The table below lists the formation energy, estimated Vickers hardness and mean nearest-neighbour distance of 12 crystals that contain arsenic, as calculated with PET-OMat-S in UPET.

```
crystal,structure,formation energy (eV/atom),estimated Vickers hardness (GPa),mean nearest-neighbour distance (Å)
AlGa2AsP2,P3m1,-0.437,6.81,2.3969
Ga2AsP,Pmn2_1,-0.363,6.55,2.4095
Ga2AsP,R3m,-0.366,6.45,2.4111
Al8As5P3,Pm,-0.528,6.32,2.4248
Al4GaAs5,Cm,-0.451,6.00,2.4823
Al8SbAs7,Pm,-0.423,5.80,2.4923
AlGa2Sb2As,Imm2,-0.214,4.73,2.5630
In3AsP2,I-4m2,-0.227,4.39,2.6032
In2AsP,Pm,-0.226,4.29,2.6117
In5As4N,I-4m2,-0.076,4.11,2.5513
GaIn3As4,P-43m,-0.247,4.06,2.5827
In3SbAsP,Cm,-0.156,3.68,2.6561
```

A higher estimated Vickers hardness is usually accompanied by a lower formation energy in this table. Not every crystal fits. Ga2AsP (Pmn2_1) has a higher estimated Vickers hardness than Al4GaAs5 (6.55 GPa against 6.00 GPa), but a higher formation energy (-0.363 eV/atom against -0.451 eV/atom). The 5 crystals that contain indium have a mean formation energy of -0.186 eV/atom, compared with -0.397 eV/atom for the others.